# Results for crystals of three elements: estimated Vickers hardness, bulk modulus and mean nearest-neighbour distance

Calculations with MACE-MPA-0 in MACE give the estimated Vickers hardness, bulk modulus and mean nearest-neighbour distance of 9 crystals of three elements, collected in the table.

| crystal | structure | estimated Vickers hardness (GPa) | bulk modulus (GPa) | mean nearest-neighbour distance (Å) |
|---|---|---|---|---|
| Si3GeSn2 | I-4m2 | 4.22 | 68.15 | 2.526 |
| Al2SbAs | R3m | 4.19 | 60.51 | 2.526 |
| SiGe8Sn3 | P31m | 4.72 | 62.23 | 2.521 |
| Si4GeSn | P3m1 | 5.27 | 74.97 | 2.426 |
| Si9Ge2Sn | P31m | 7.00 | 82.13 | 2.406 |
| Si22SnC | P1 | 6.67 | 75.22 | 2.284 |
| Al4P3N | Amm2 | 6.68 | 98.06 | 2.157 |
| GaIn5N6 | Pmm2 | 7.84 | 119.00 | 2.112 |
| SiSn5C6 | P31m | 9.04 | 141.24 | 2.072 |

The highest estimated Vickers hardness belongs to SiSn5C6 (9.04 GPa), the lowest to Al2SbAs (4.19 GPa). Crystals with a higher bulk modulus tend to have a higher estimated Vickers hardness as well. Si3GeSn2 departs from this trend: its bulk modulus of 68.15 GPa exceeds the 62.23 GPa of SiGe8Sn3, yet its estimated Vickers hardness of 4.22 GPa is lower than the 4.72 GPa of SiGe8Sn3.